# Effective electron mass and minimum direct gap for crystals of four elements

Below are the effective electron mass and minimum direct gap of 6 crystals of four elements. These were computed, not measured. We used RPBE as run in ABINIT. We did not relax the structures here. That had been done earlier with PBE. The mean atomic mass in the table followed directly from each formula.

| crystal | structure | electron mass (mₑ) | mean atomic mass (u) | minimum direct gap (eV) |
|---|---|---|---|---|
| YBe2N2Cl | P-6m2 | 1.083 | 28 | 1.73 |
| LuBe2N2Cl | P-6m2 | 0.923 | 43 | 1.71 |
| Be2GaN2Cl | P-6m2 | 0.689 | 25 | 1.22 |
| TaPb2BiO6 | Fm-3m | 0.352 | 90 | 1.18 |
| Mg2HfTiO6 | Fm-3m | 0.293 | 37 | 1.34 |
| Be2InN2Cl | P-6m2 | 0.273 | 33 | 0.91 |

Minimum direct gap and effective electron mass tended to rise together. A larger minimum direct gap usually came with a larger effective electron mass. An exception appeared with Mg2HfTiO6. Its minimum direct gap of 1.34 eV exceeded the 1.22 eV of Be2GaN2Cl. Its effective electron mass of 0.293 mₑ was nonetheless smaller than that of Be2GaN2Cl, which was 0.689 mₑ. The minimum direct gap ranged from 0.91 eV for Be2InN2Cl to 1.73 eV for YBe2N2Cl.

A calculation of this kind says nothing on whether a crystal can be made. Some of these are known only on paper.